Minimum optical phonon frequency, Poisson's ratio and longitudinal speed of sound across crystals that contain silver

I ran SevenNet-l3i5 calculations in SevenNet for 13 crystals that contain silver, and the table collects the resulting minimum optical phonon frequency, Poisson's ratio and longitudinal speed of sound.

| crystal | structure | min. optical phonon at Γ (cm⁻¹) | Poisson's ratio | longitudinal speed of sound (km/s) |
|---|---|---|---|---|
| EuAgO2 | R-3m | 83.80 | 0.39 | 4.253 |
| AgMo | WC type | 75.74 | 0.40 | 4.652 |
| InNiAg2Au | R3m | 38.84 | 0.42 | 3.414 |
| Ni3CuAg2Sn2 | Pmm2 | 71.71 | 0.39 | 4.098 |
| NiAg | R-3m | 101.00 | 0.35 | 4.505 |
| Ag2ClF | P4/mmm | -52.76 | 0.46 | 2.954 |
| ZrAg2PbTe4 | Cmm2 | 27.53 | 0.37 | 1.702 |
| CuAgIrRu | P4mm | 77.22 | 0.35 | 4.629 |
| CoAgBi4 | P2_1/c | 20.66 | 0.44 | 2.296 |
| Ta3AgO8 | Pmmn | 40.77 | 0.38 | 3.563 |
| AlGa3Ag4Te8 | C2 | 25.55 | 0.35 | 3.198 |
| Ni3Ag2AuSn2 | Pmm2 | 59.41 | 0.42 | 3.819 |
| Co2AgIr | Pmmm | 62.51 | 0.30 | 4.559 |

Crystals with a higher minimum optical phonon frequency tend to have a higher longitudinal speed of sound as well, though this is a tendency rather than a strict rule. The trend does not hold everywhere. NiAg has a higher minimum optical phonon frequency than AgMo (101.00 cm⁻¹ vs. 75.74 cm⁻¹), and still its longitudinal speed of sound (4.505 km/s) is lower than that of AgMo (4.652 km/s). NiAg has the highest minimum optical phonon frequency, at 101.00 cm⁻¹, while Ag2ClF has the lowest, at -52.76 cm⁻¹. In the table of phonon frequencies, a negative value stands for an imaginary frequency. When one appears, the structure is not stable in this form.